The table lists electron affinity, minimum direct gap, mean nearest-neighbour distance and ionisation energy for 6 sheets that contain bromine, all calculated with r2SCAN+D3(BJ) in the unnamed plane-wave code.

| crystal | form | electron affinity (eV) | minimum direct gap (eV) | mean nearest-neighbour distance (Å) | ionisation energy (eV) |
|---|---|---|---|---|---|
| AuBr | 5 layers | 3.6 | 1.9 | 2.47 | 5.5 |
| Nb2SeS3Br4 | 2 layers | 4.2 | 1.6 | 2.43 | 5.8 |
| NbBr2O | 2 layers | 4.8 | 1.3 | 2.22 | 5.9 |
| IrBr3 | 2 layers | 4.0 | 2.0 | 2.49 | 6.0 |
| BiBrO | 3 layers | 4.8 | 2.9 | 2.61 | 7.4 |
| CdBr2 | single layer | 3.6 | 4.0 | 2.79 | 7.6 |

Of all entries, CdBr2 comes out with the largest minimum direct gap (4.0 eV) and NbBr2O with the smallest minimum direct gap (1.3 eV). Here mean nearest-neighbour distance and minimum direct gap rank the crystals identically, from first to last.